Calculations with PBE+D4 in VASP 6.6.1 gave the band gaps listed here for 12 crystals that contain selenium. The crystal structures were relaxed beforehand with PBE. Mean atomic masses come from the formulas, not from the calculations.

| crystal | structure | band gap (eV) | mean atomic mass (u) |
|---|---|---|---|
| InCuSeS | R3m | 0.00 | 72.3 |
| ZnCuSeS | P3m1 | 0.00 | 60.0 |
| CuSe | NiAs type | 0.00 | 71.3 |
| Cd2SeS | R-3m | 0.00 | 84.0 |
| CuSe | wurtzite | 0.00 | 71.3 |
| In2Se3 | Imm2 | 0.22 | 93.3 |
| Zn3TeSeS | P3m1 | 0.33 | 72.5 |
| Zn2CdSeS2 | Imm2 | 1.15 | 64.4 |
| Mg5TeSe3S | Imm2 | 1.76 | 51.8 |
| Be2SeS | P-4m2 | 2.52 | 32.3 |
| Be4Se3S | P-43m | 2.59 | 38.1 |
| Be4SeS3 | P-43m | 2.66 | 26.4 |

Across the table, the mean atomic mass tends to be lower in crystals whose band gap is larger. Zn3TeSeS and ZnCuSeS go against this tendency. The band gap of Zn3TeSeS is larger (0.33 eV against 0.00 eV), yet its mean atomic mass is higher: 72.5 u against 60.0 u. The same holds for In2Se3 and InCuSeS: although the band gap of In2Se3 is larger, at 0.22 eV against 0.00 eV for InCuSeS, the mean atomic mass of In2Se3 is higher, at 93.3 u against 72.3 u. These results do not establish that every listed crystal can be synthesized. Some are known only from calculations.